### Density, band gap and volume per atom of crystals that contain tellurium from calculation

The following table gives calculated values of density, band gap and volume per atom for 12 crystals that contain tellurium. The calculations were carried out in VASP 6.6.1 at the PBEsol level. The mean atomic mass listed for each crystal follows from its formula alone and does not come from the calculations. With PBEsol, calculated band gaps tend to come out smaller than the measured values.

\begin{tabular}{lrrrr}
\hline
crystal & mean atomic mass (u) & density (g/cm³) & band gap (eV) & volume per atom (Å³) \\
\hline
CdCu2SnTeS3 (Cm) & 72.75 & 5.319 & 0.000 & 22.7 \\
MnCdTe2 (P-3m1) & 105.64 & 6.965 & 0.000 & 25.2 \\
InTe (C2/m) & 121.21 & 6.609 & 0.000 & 30.5 \\
Cu3BiTe4 (C2/m) & 113.75 & 7.936 & 0.000 & 23.8 \\
Co5CuTe8 (F-43m) & 98.50 & 7.977 & 0.000 & 20.5 \\
Cr2CdTe4 (spinel) & 103.83 & 6.368 & 0.000 & 27.1 \\
Mg2ZnHgTe2S2 (Cm) & 79.24 & 4.889 & 0.210 & 26.9 \\
Mg2Zn2TeSe3 (R3m) & 67.99 & 4.382 & 0.427 & 25.8 \\
MgScTe2I (I-4m2) & 90.27 & 4.449 & 0.816 & 33.7 \\
Be5HgTe6 (Cm) & 84.27 & 5.867 & 1.565 & 23.9 \\
Mg5CdTe6 (Cm) & 83.29 & 4.122 & 1.961 & 33.6 \\
Ca2TeSe (R3m) & 71.68 & 3.092 & 2.524 & 38.5 \\
\hline
\end{tabular}

On the whole, the band gap is smaller where the density is higher, even if not every pair of crystals follows this pattern. One pair that departs from this trend is Be5HgTe6 and Mg2ZnHgTe2S2. Although the density of Be5HgTe6 is higher (5.867 g/cm³ compared with 4.889 g/cm³), its band gap of 1.565 eV is larger than the 0.210 eV found for Mg2ZnHgTe2S2. The 3 crystals that contain copper have a mean density of 7.077 g/cm³, while the remaining crystals average 5.194 g/cm³. The density spans a range from 3.092 g/cm³ for Ca2TeSe up to 7.977 g/cm³ for Co5CuTe8.